Point defects in crystals that contain zinc and their maximum atomic spin moment and maximum gap near the Fermi level

The numbers below are calculated, not measured. They give maximum atomic spin moment and maximum gap near the Fermi level for 6 point defects in crystals that contain zinc, from HSE06+D3(BJ) runs in the unnamed plane-wave code. I didn't relax the structures with the method used here. They had been relaxed with PBEsol beforehand.

```
crystal,crystal structure,defect,max. spin moment of an atom (μB),max. gap near the Fermi level (eV)
Mg2Zn3CdO6,R3,"Zn vacancy, cell of 23 atoms",0.592,1.68
ScZnInO4,R3m,"Zn vacancy, cell of 48 atoms",0.386,2.69
MgZnO2,Pmn2_1,"Ag-doped, cell of 32 atoms",0.384,1.86
ZnSi2SnO7,C2,"B-doped, cell of 33 atoms",0.363,2.78
Zn2AsHO5,P-1,"Si-doped, cell of 36 atoms",0.344,3.93
Zn3HgS4,P-4m2,"Bi-doped, +1.2% biaxial strain in the (001) plane, cell of 32 atoms",0.189,0.49
```

Sorting by maximum gap near the Fermi level doesn't put the maximum atomic spin moments in any clear order. Bi-doped Zn3HgS4 has the smallest maximum atomic spin moment here, 0.189 μB. At the other end is the Zn vacancy in Mg2Zn3CdO6, with 0.592 μB.